The electron affinity and band gap of 10 films with (11-20) faces were calculated with r2SCAN in VASP 6.6.1, and the results are collected in the following table. The calculations were performed on structures relaxed beforehand with PBEsol.

```
crystal          crystal structure   film  electron affinity (eV)  band gap (eV)
BeO(11-20)                wurtzite  8.1 Å                   0.909           6.79
Li4NCl(11-20)                 R-3m  7.2 Å                   1.723           1.80
RbTiPBr2(11-20)              P-6m2  6.3 Å                   3.189           1.55
LiAgCl2(11-20)                 R3m  6.0 Å                   3.288           3.36
MgZnPI(11-20)                 P3m1  8.5 Å                   3.729           2.06
In3As2P(11-20)                P3m1  8.5 Å                   3.896           1.35
Ga2AsP(11-20)                  R3m  7.8 Å                   4.041           1.35
CoAgO2(11-20)                 R-3m  8.5 Å                   4.268           0.51
Ga2AsN(11-20)                 P3m1  5.4 Å                   4.423           0.82
B2SbAs(11-20)                  R3m  8.9 Å                   4.572           0.46
```

No crystal in the table exceeds the electron affinity of B2SbAs(11-20) (4.572 eV), and none falls below that of BeO(11-20) (0.909 eV). Band gap and electron affinity are negatively correlated in this set: crystals whose band gap is larger mostly have a smaller electron affinity. LiAgCl2(11-20) and Li4NCl(11-20) run counter to this tendency. With 3.36 eV, LiAgCl2(11-20) has a larger band gap than Li4NCl(11-20) with 1.80 eV, but a larger electron affinity: 3.288 eV compared with 1.723 eV. The comparison of MgZnPI(11-20) with RbTiPBr2(11-20) also departs from the trend. Although the band gap of MgZnPI(11-20) is larger (2.06 eV compared with 1.55 eV), its electron affinity of 3.729 eV is larger than the 3.189 eV found for RbTiPBr2(11-20). Separating the 4 crystals that contain arsenic from the others gives mean electron affinities of 4.233 eV and 2.851 eV, respectively.